Calculated values of band gaps follow for 10 crystals that contain magnesium. Method: LDA (VWN). Program: FLEUR. The input structures had already been relaxed using PBEsol. Mean atomic mass is included for reference. It is derived from the formula alone.

```
crystal	mean atomic mass (u)	band gap (eV)
MgCdO2 (P-4m2)	42.18	0.98
MgSn3 (Cu3Au type)	95.11	0.00
MgS (wurtzite)	28.18	3.20
MgAu (CsCl type)	110.64	0.00
MgZn2SeS2 (P3m1)	49.69	1.62
Li2MgPb (P6_3/mmc)	61.35	0.00
MgZn5S6 (P3m1)	45.30	2.06
SrMg (CsCl type)	55.96	0.00
MgH2 (rutile)	8.77	3.35
MgZn2Te3 (I-4m2)	89.64	1.32
```

For crystals that contain sulfur (3 of them), the average band gap is 2.29 eV. For the others it is 0.81 eV. The trend is negative. Crystals whose band gap is larger usually show a lower mean atomic mass. The trend fails for MgZn2SeS2 and MgCdO2. Of the two, MgZn2SeS2 has the larger band gap, at 1.62 eV against 0.98 eV. Yet its mean atomic mass of 49.69 u is higher than the 42.18 u of MgCdO2.